Calculations with r2SCAN+D3(BJ) in the unnamed plane-wave code were carried out for 18 crystals of three elements, and the resulting density, band gap and volume per atom are collected below.

| crystal | structure | density (g/cm³) | band gap (eV) | volume per atom (Å³) |
|---|---|---|---|---|
| ScB2N3 | R32 | 2.7 | 0.0 | 11.3 |
| Mg2SiO4 | P-3m1 | 3.2 | 5.7 | 10.3 |
| Al2SbP | R3m | 3.5 | 0.8 | 24.4 |
| AlInP2 | F-43m | 3.7 | 1.6 | 22.7 |
| SnBr2F2 | Cmmm | 3.8 | 1.9 | 27.6 |
| TiSnS4 | P-6m2 | 3.9 | 0.2 | 21.0 |
| Sc2CN | P4/mmm | 4.0 | 0.0 | 11.9 |
| ZnGeP2 | I-42d | 4.2 | 1.4 | 19.6 |
| ScAlO3 | R-3c | 4.3 | 4.5 | 9.3 |
| GeSeS | P3m1 | 4.8 | 0.4 | 21.3 |
| Ga3PN2 | Amm2 | 5.3 | 0.0 | 14.0 |
| In2TeSe | Cm | 5.5 | 0.8 | 33.0 |
| Zr2TiTe6 | C2/m | 6.2 | 0.0 | 29.6 |
| CdSnO2 | P4mm | 6.6 | 0.7 | 16.7 |
| HfPtS4 | C2/m | 6.7 | 0.8 | 20.9 |
| TaVO5 | P-1 | 6.8 | 2.1 | 10.9 |
| YTaO4 | P-4m2 | 8.2 | 2.9 | 11.3 |
| HfV3N4 | I4/mmm | 8.6 | 0.0 | 9.4 |

No clear relation between the band gap and the volume per atom is found in this table.